## Films that contain aluminium, with calculated electron affinity and surface energy

The table listed the electron affinity and surface energy of 13 films that contain aluminium, calculated with PBEsol in GPAW.

| crystal | crystal structure | film | electron affinity (eV) | surface energy (J/m²) |
|---|---|---|---|---|
| YAlN2(11-20) | R-3m | 9.6 Å | 1.950 | 1.908 |
| AlN(001) | rock salt | 4.0 Å | 2.014 | 1.531 |
| ScAlN2(11-20) | P3m1 | 5.0 Å | 2.579 | 1.732 |
| BaAl2Te4(100) | I422 | 4.2 Å | 3.220 | 0.232 |
| Al3InBi3As(010) | Cm | 4.4 Å | 3.596 | 0.381 |
| Al2TeC(11-20) | R3m | 5.4 Å | 4.259 | 0.817 |
| AlInCu2O4(010) | C2/m | 7.6 Å | 4.364 | 0.980 |
| InAlN2(110) | I-42d | 5.0 Å | 4.377 | 1.967 |
| Al4GeO8(001) | C2/m | 22.7 Å | 4.550 | 1.655 |
| AlHO2(010) | Pnma | 4.3 Å | 4.650 | 1.828 |
| AlP(110) | zinc blende | 9.7 Å | 4.814 | 0.998 |
| Al3SbAs2(100) | Imm2 | 6.2 Å | 5.118 | 0.766 |
| AlCoO3(0001) | R-3 | 8.6 Å | 5.472 | 1.563 |

The highest surface energy was calculated for InAlN2(110), at 1.967 J/m², and the lowest surface energy for BaAl2Te4(100), at 0.232 J/m². Between the electron affinity and the surface energy, the table revealed no consistent tendency. The 4 crystals that contain nitrogen had a mean surface energy of 1.784 J/m², the others a mean of 1.024 J/m². For AlInCu2O4(010) the electron affinity came to 4.364 eV and for InAlN2(110) to 4.377 eV, almost the same, yet the surface energy was 0.980 J/m² for AlInCu2O4(010) and 1.967 J/m² for InAlN2(110).